# Calculated formation energy, volume per atom and maximum atomic spin moment of crystals of three elements

For 17 crystals of three elements, the formation energy, volume per atom and maximum atomic spin moment were calculated with PBE, using VASP 6.6.1, and are collected in the table that follows.

| crystal | structure | formation energy (eV/atom) | volume per atom (Å³) | max. spin moment of an atom (μB) |
|---|---|---|---|---|
| GdTlHg | P6_3/mmc | -0.317 | 26.5 | 6.9 |
| MnMoO4 | Cmmm | -1.835 | 10.8 | 3.5 |
| MnIn2Ni | P4/mmm | 0.053 | 16.7 | 3.3 |
| Ti5Mn2C3 | R-3m | -0.445 | 12.7 | 3.2 |
| V3AlFe12 | P-6m2 | -0.045 | 11.6 | 2.0 |
| MnRu3Si3 | Pnma | -0.455 | 12.7 | 1.8 |
| CoNi2Cu | F-43m | 0.144 | 11.2 | 1.7 |
| CoCuS2 | P-6m2 | -0.098 | 16.5 | 1.6 |
| TaMnSi | Ima2 | -0.564 | 13.7 | 1.5 |
| ZnCo4Rh11 | P2/m | 0.401 | 14.7 | 1.0 |
| Zr2CoMo3 | P6_3/mmc | -0.142 | 17.2 | 0.0 |
| LuNiAs | Cmcm | -1.000 | 17.4 | 0.0 |
| NbVCo | Amm2 | -0.166 | 14.0 | 0.0 |
| Ca3Ni7B2 | R-3m | -0.343 | 13.5 | 0.0 |
| Zr2Ni21B6 | Fm-3m | -0.378 | 10.2 | 0.0 |
| Mg8Ni4C | Fd-3m | -0.142 | 16.1 | 0.0 |
| V3Cu3C | Fd-3m | -0.117 | 11.9 | 0.0 |

For these crystals, knowing the maximum atomic spin moment tells us little about the volume per atom.

The volumes from PBE are usually a little larger than the measured values, and the densities correspondingly a little too low.